## Antimony-doped crystals, calculated substitution energy, maximum gap near the Fermi level and distance to the site's neighbours

The table below lists the substitution energy, maximum gap near the Fermi level and distance to the site's neighbours of 9 antimony-doped crystals, calculated with LDA in CP2K 2026.2.

| crystal | crystal structure | defect | substitution energy (eV) | max. gap near the Fermi level (eV) | mean distance to neighbours (Å) |
|---|---|---|---|---|---|
| Mo2TeSe3 | P3m1 | Sb-doped, −1.5% biaxial strain in the (0001) plane, cell of 54 atoms | 1.85 | 0.47 | 2.714 |
| MoSeS | P-3m1 | Sb-doped, cell of 36 atoms | 2.52 | 0.29 | 2.706 |
| MoTeSe | P6_3mc | Sb-doped, +1% biaxial strain in the (0001) plane, cell of 24 atoms | 1.71 | 0.27 | 2.699 |
| Al8Se7S | Pm | Sb-doped, cell of 32 atoms | 2.61 | 0.75 | 2.602 |
| GaS | R-3m | Sb-doped, cell of 52 atoms | 2.53 | 1.05 | 2.539 |
| Si7Ge | P3m1 | Sb-doped, cell of 32 atoms | 0.97 | 0.23 | 2.534 |
| ZnSiP2 | I-42d | Sb-doped, cell of 32 atoms | 2.30 | 0.85 | 2.529 |
| PbO | P6_3mc | Sb-doped, cell of 32 atoms | 0.81 | 1.08 | 2.099 |
| Si3SnO8 | P2/m | Sb-doped, cell of 48 atoms | 7.09 | 2.04 | 2.064 |

As a tendency, a larger distance to the site's neighbours went with a smaller maximum gap near the Fermi level in this table. The trend did not hold for Sb-doped Mo2TeSe3 and Sb-doped Si7Ge: Sb-doped Mo2TeSe3 had the larger distance to the site's neighbours (2.714 Å, against 2.534 Å for Sb-doped Si7Ge), but its maximum gap near the Fermi level, 0.47 eV, was larger than that of Sb-doped Si7Ge, 0.23 eV. All defects were treated as neutral. Their energies refer to atoms exchanged with the pure elements.